**Band gaps for crystals that contain bismuth**

We calculated the band gaps of 15 crystals that contain bismuth with r2SCAN, using GPAW. The values are collected below. All calculations start from structures relaxed with PBE. Mean atomic masses come directly from the formulas, not from the calculations.

```
crystal,structure,band gap (eV),mean atomic mass (u)
LiBiO2,R-3m,1.5,61.98
Cs2InBiCl6,Fm-3m,1.5,80.23
Li3BiTe4,I-42m,0.2,92.52
NiPdBi2,P-3m1,0.0,145.77
Ag2Au7Sn2Bi,P3m1,0.0,170.08
K3Bi,P6_3/mmc,0.4,81.57
Al2BiAs,P3m1,0.0,84.47
TaBiO4,Cmmm,2.2,75.65
AlBiO3,R3c,3.3,56.79
Al4BiSb3,P-4m2,1.3,85.27
CuBiS2,I-42d,0.3,84.16
Li2NbBiO6,Amm2,0.8,41.18
CsK3Ag2Bi2,Pm,1.0,110.49
Al3BiSb2,I-4m2,1.1,88.91
Ga4BiSb3,P-4m2,0.0,106.64
```

The mean atomic mass and the band gap tend to move in opposite directions: where the mean atomic mass is higher, the band gap is usually smaller. CsK3Ag2Bi2 goes against this tendency. Its mean atomic mass is higher than that of Al2BiAs (110.49 u against 84.47 u), yet its band gap is larger (1.0 eV against 0.0 eV). Among the 4 crystals that contain oxygen, the band gap averages 1.9 eV. The other crystals average 0.5 eV.